Nitrogen-doped crystals: density of states near the Fermi level and maximum atomic spin moment

This table gives calculated density of states near the Fermi level and maximum atomic spin moment of 9 nitrogen-doped crystals. The calculations were done with PBEsol in the unnamed code.

| crystal | crystal structure | defect | DOS within 0.4 eV of the Fermi level (states/eV per atom) | max. spin moment of an atom (μB) |
|---|---|---|---|---|
| CaIrO3 | Cmcm | N-doped, cell of 30 atoms | 0.49 | 0.26 |
| NbVC2 | P-6m2 | N-doped, cell of 36 atoms | 0.79 | 0.16 |
| Mn3SnC | Pm-3m | N-doped, cell of 35 atoms | 0.80 | 0.95 |
| VWO4 | Cmmm | N-doped, cell of 24 atoms | 0.51 | 1.12 |
| CaRuO3 | Pnma | N-doped, cell of 40 atoms | 0.56 | 0.85 |
| La3Ni2O6 | I4/mmm | N-doped, cell of 33 atoms | 0.64 | 0.39 |
| Mg6ZnCrO8 | P4/mmm | N-doped, cell of 32 atoms | 0.04 | 2.71 |
| AlRuO4 | P2_1/c | N-doped, cell of 36 atoms | 0.53 | 0.56 |
| Fe2B | I4/mcm | N-doped, cell of 24 atoms | 0.85 | 1.80 |

The maximum atomic spin moment ranges from 0.16 μB for N-doped NbVC2 to 2.71 μB for N-doped Mg6ZnCrO8. Compared crystal by crystal, maximum atomic spin moment and density of states near the Fermi level follow no recognizable pattern.